Point defects in crystals that contain oxygen compared by defect formation energy and maximum gap near the Fermi level

We calculate the defect formation energy and maximum gap near the Fermi level of 7 point defects in crystals that contain oxygen with PBEsol+D3, using SIESTA, and collect the results in the table below.

```
crystal,crystal structure,defect,defect formation energy (eV),max. gap near the Fermi level (eV)
Al2CuAuO4,P-6m2,"O vacancy (next to 3 Al and 1 Cu), cell of 31 atoms",5.9,1.3
In2O3,R3m,"O vacancy (site 2 of 3), cell of 34 atoms",3.3,0.8
SrSb2O6,P-31m,"Sb interstitial, cell of 28 atoms",3.1,1.0
CdO,rock salt,"O vacancy, cell of 31 atoms",3.1,0.4
Cs2HgO2,I4/mmm,"O vacancy, −2% biaxial strain in the (001) plane, cell of 24 atoms",2.5,1.6
Al4SiO8,C2/m,"O interstitial, cell of 27 atoms",1.6,4.0
NaHO,Pbcm,"Li interstitial, cell of 25 atoms",1.4,3.3
```

Crystals with a larger maximum gap near the Fermi level tend to have a lower defect formation energy, although the trend is not strict. The tendency does not hold for the O vacancy in Al2CuAuO4 and the O vacancy in CdO. With a maximum gap near the Fermi level of 1.3 eV, the O vacancy in Al2CuAuO4 exceeds the O vacancy in CdO (0.4 eV) in this respect, but its defect formation energy of 5.9 eV is higher than that of the O vacancy in CdO, which is 3.1 eV. The largest maximum gap near the Fermi level belongs to the O interstitial in Al4SiO8, with 4.0 eV. At the other end, the maximum gap near the Fermi level of the O vacancy in CdO is smallest, with 0.4 eV. The defect energies describe neutral defects, with atoms exchanged with the pure elements.